Computed mean nearest-neighbour distances of crystals of space group R3m

The values of mean nearest-neighbour distances below were calculated, not measured. They cover 14 crystals of space group R3m and were obtained with PBE+D3(BJ) in VASP 6.6.1. The mean atomic mass is not a result of the calculations. It follows from the formula.

```
crystal	mean atomic mass (u)	mean nearest-neighbour distance (Å)
MgSnN2	42.8	2.051
AlAuSeS	83.7	2.331
Nb3MoS8	52.6	2.432
ZrMoS4	52.6	2.483
NbSbF	77.9	2.485
NbWTe2S2	99.3	2.546
VGaGe2	66.5	2.701
GaInTeSe2	94.0	2.726
GaSbTeSe2	95.4	2.762
HgSnTeSe	131.5	2.787
In2PI	96.9	2.793
InSbTeSe2	104.4	2.823
SnSb2Te2Se2	110.8	2.935
InTlTe3	140.4	3.010
```

- Where the mean atomic mass is higher, the mean nearest-neighbour distance is usually larger too.
- AlAuSeS and ZrMoS4 go against the tendency. The mean atomic mass is higher for AlAuSeS, at 83.7 u against 52.6 u. Its mean nearest-neighbour distance is still smaller, at 2.331 Å against 2.483 Å.
- For the mean nearest-neighbour distance, MgSnN2 marks the low end of the table and InTlTe3 the high end.